Crystals that contain phosphorus: mean nearest-neighbour distance, effective electron mass and formation energy

The table below contains 6 crystals that contain phosphorus. For each of them it gives the mean nearest-neighbour distance, effective electron mass and formation energy, which were calculated with PBE using SIESTA.

```
crystal      structure  mean nearest-neighbour distance (Å)  electron mass (mₑ)  formation energy (eV/atom)
Li3PO4          I4/mmm                               1.8339               1.074                     -1.8883
In2PCl          Pmn2_1                               2.6653               0.271                     -0.4612
Al2GaIn2P5          C2                               2.4334               0.124                     -0.4289
Ba3P4             Fdd2                               2.6848               0.727                     -1.0913
BaLi2MgP2O8        P-3                               1.7635               0.474                     -2.5785
B6P5N             P31m                               1.8131               0.344                     -0.4315
```

As a general tendency, the effective electron mass is smaller where the formation energy is higher. Compare Li3PO4 with BaLi2MgP2O8. Although Li3PO4 has the higher formation energy (-1.8883 eV/atom, against -2.5785 eV/atom for BaLi2MgP2O8), its effective electron mass of 1.074 mₑ is larger than the 0.474 mₑ of BaLi2MgP2O8. Li3PO4 has the largest effective electron mass in this set, 1.074 mₑ, while Al2GaIn2P5 has the smallest, 0.124 mₑ.